We calculate the density of states near the Fermi level and mean nearest-neighbour distance of 10 crystals that contain sulfur with PBEsol, using CP2K 2026.2, and collect the values in the table below.

```
crystal    structure  DOS within 0.2 eV of the Fermi level (states/eV per atom)  mean nearest-neighbour distance (Å)
Ge3SnS4         Pmmm                                                        0.0                               2.7156
HfGeS         P4/nmm                                                        0.2                               2.6400
Li3SeS2       P4/mmm                                                        0.3                               2.6722
PdS        NiAs type                                                        0.5                               2.5169
LiCuAgS2       I-4m2                                                        0.5                               2.4484
Sr2MgReS6      Fm-3m                                                        0.6                               2.5538
VS         NiAs type                                                        0.7                               2.3561
WTeS6         P4/mmm                                                        0.7                               2.3631
SbS2F       P4_2/mmc                                                        0.9                               2.4370
FeS        NiAs type                                                        1.0                               2.2769
```

- The table shows a general tendency for the mean nearest-neighbour distance to decrease as the density of states near the Fermi level increases, although not in every case.
- An exception is Sr2MgReS6: its density of states near the Fermi level of 0.6 states/eV per atom is higher than that of LiCuAgS2 (0.5 states/eV per atom), while its mean nearest-neighbour distance of 2.5538 Å is larger than that of LiCuAgS2 (2.4484 Å).
- The mean nearest-neighbour distance is largest for Ge3SnS4, at 2.7156 Å, and smallest for FeS, at 2.2769 Å.